**Longitudinal speed of sound, Poisson's ratio, maximum zone-centre phonon frequency without LO shift and heat capacity at 300 K of crystals that contain nickel**

This report covers 10 crystals that contain nickel. Their longitudinal speed of sound, Poisson's ratio, maximum zone-centre phonon frequency without LO shift and heat capacity at 300 K were obtained from PET-OMAD-S calculations carried out with UPET 0.3.1.

\begin{tabular}{lrrrrr}
\hline
crystal & structure & longitudinal speed of sound (km/s) & Poisson's ratio & max. phonon at Γ, no LO shift (cm⁻¹) & isobaric heat capacity at 300 K (J/(K·mol of atoms)) \\
\hline
Al3Ni5 & Cmmm & 6.51 & 0.280 & 399.54 & 22.6 \\
HfNi2 & cubic Laves & 4.78 & 0.299 & 348.99 & 23.9 \\
YNi2Si2 & I4/mmm & 6.18 & 0.288 & 381.54 & 22.6 \\
Al3NiRhRu & P4mm & 6.50 & 0.267 & 375.12 & 22.5 \\
ScInNi2 & Heusler & 5.01 & 0.325 & 246.02 & 24.3 \\
NiSb & NiAs type & 4.56 & 0.298 & 257.23 & 24.6 \\
NiB & Pnma & 7.55 & 0.320 & 781.95 & 18.8 \\
NiRh3 & P-6m2 & 5.98 & 0.316 & 268.61 & 23.9 \\
NiAs2 & Pa-3 & 5.11 & 0.309 & 272.50 & 23.4 \\
AlNiCu & P3m1 & 5.71 & 0.314 & 342.94 & 23.2 \\
\hline
\end{tabular}

Among these crystals, NiB has the lowest heat capacity at 300 K, 18.8 J/(K·mol of atoms), while NiSb has the highest heat capacity at 300 K, 24.6 J/(K·mol of atoms). The longitudinal speed of sound and the heat capacity at 300 K broadly run against each other here. Where the longitudinal speed of sound is higher, the heat capacity at 300 K is mostly lower. The tendency does not hold for NiRh3 and NiAs2. The longitudinal speed of sound of NiRh3 is higher, 5.98 km/s compared with 5.11 km/s, but its heat capacity at 300 K, 23.9 J/(K·mol of atoms), is higher than that of NiAs2, 23.4 J/(K·mol of atoms).